### Computed density of states near the Fermi level, maximum shift of a host atom and defect formation energy for a set of point defects in crystals that contain carbon

All entries in the table below, the density of states near the Fermi level, maximum shift of a host atom and defect formation energy of 7 point defects in crystals that contain carbon, are results of calculations with PBE performed in VASP 6.6.1.

| crystal | crystal structure | defect | DOS within 0.4 eV of the Fermi level (states/eV per atom) | max. shift of a host atom (Å) | defect formation energy (eV) |
|---|---|---|---|---|---|
| Si7C | P-43m | C interstitial, cell of 33 atoms | 0.12 | 1.109 | 0.1 |
| Si3C | P3m1 | C vacancy (site 2 of 2), cell of 31 atoms | 0.18 | 1.371 | 0.2 |
| Hf4CS2N | P-3m1 | N vacancy, cell of 31 atoms | 0.35 | 0.032 | 3.0 |
| ZrWC | P3m1 | W vacancy, cell of 26 atoms | 0.56 | 0.076 | 3.6 |
| Ti4Al2CN | P-3m1 | N vacancy, cell of 31 atoms | 0.55 | 0.061 | 4.6 |
| Si3GeSn2C4 | Cm | C-on-Si antisite (next to 4 C), cell of 30 atoms | 0.11 | 0.252 | 4.7 |
| ZrHf2C2N | P3m1 | Zr vacancy, +2.4% biaxial strain in the (0001) plane, cell of 23 atoms | 0.24 | 0.137 | 6.5 |

In this set, no crystal exceeds the W vacancy in ZrWC in density of states near the Fermi level (0.56 states/eV per atom), and none falls below the C-on-Si antisite in Si3GeSn2C4 (0.11 states/eV per atom). On the whole, the density of states near the Fermi level is lower in crystals whose maximum shift of a host atom is larger, although not in every case. One exception is the C vacancy in Si3C: its maximum shift of a host atom of 1.371 Å is larger than that of the C-on-Si antisite in Si3GeSn2C4 (0.252 Å), but its density of states near the Fermi level, 0.18 states/eV per atom, is higher than the 0.11 states/eV per atom of the C-on-Si antisite in Si3GeSn2C4. For the 3 crystals that contain silicon, the density of states near the Fermi level averages 0.14 states/eV per atom. The other crystals in the table average 0.43 states/eV per atom. The defects are neutral, and their energies refer to atoms exchanged with the pure elements.